## Calculated change in volume per atom and distance to the site's neighbours of chlorine-doped crystals that contain sulfur

The table lists the change in volume per atom and distance to the site's neighbours of 14 chlorine-doped crystals that contain sulfur. All values were calculated with SevenNet-0+D3(BJ) in SevenNet.

| crystal | crystal structure | defect | change in volume (%) | mean distance to neighbours (Å) |
|---|---|---|---|---|
| TiSnSe2S2 | P3m1 | Cl-doped, cell of 24 atoms | 1.917 | 2.7250 |
| ZrHfSe2S2 | P3m1 | Cl-doped, +1% biaxial strain in the (0001) plane, cell of 24 atoms | -0.080 | 2.6278 |
| WMo3SeS7 | P3m1 | Cl-doped, cell of 48 atoms | 0.326 | 2.5264 |
| Hf4TeSe6S | Pm | Cl-doped, cell of 24 atoms | -0.417 | 2.6312 |
| Mg2Zn4Te3S3 | P3m1 | Cl-doped, cell of 36 atoms | 1.293 | 2.6668 |
| Na4SeSO8 | F222 | Cl-doped, cell of 28 atoms | 6.467 | 2.5805 |
| W3MoSe3S5 | P3m1 | Cl-doped, cell of 36 atoms | -0.071 | 2.5203 |
| FeS2 | Pnnm | Cl-doped, cell of 24 atoms | 0.404 | 2.2999 |
| ZrHf2Se4S2 | Cm | Cl-doped, cell of 27 atoms | -0.108 | 2.6529 |
| Mo2Se3S | P3m1 | Cl-doped, cell of 24 atoms | 0.981 | 2.5186 |
| HfS2 | CdI2 type | Cl-doped, cell of 27 atoms | -0.460 | 2.6362 |
| ZrHfS4 | P-3m1 | Cl-doped, cell of 36 atoms | -0.336 | 2.6417 |
| MoS2 | P6_3/mmc | Cl-doped, cell of 24 atoms | 0.668 | 2.5078 |
| Ga4SeS3 | P3m1 | Cl-doped, cell of 32 atoms | 0.198 | 2.5125 |

The change in volume per atom of Cl-doped Na4SeSO8 is 6.467 %, the largest in the table. The change in volume per atom of Cl-doped HfS2 is -0.460 %, the smallest. No clear link between the distance to the site's neighbours and the change in volume per atom can be seen here. Among the crystals, 5 contain hafnium. Their mean change in volume per atom is -0.280 %, against 1.354 % for the rest.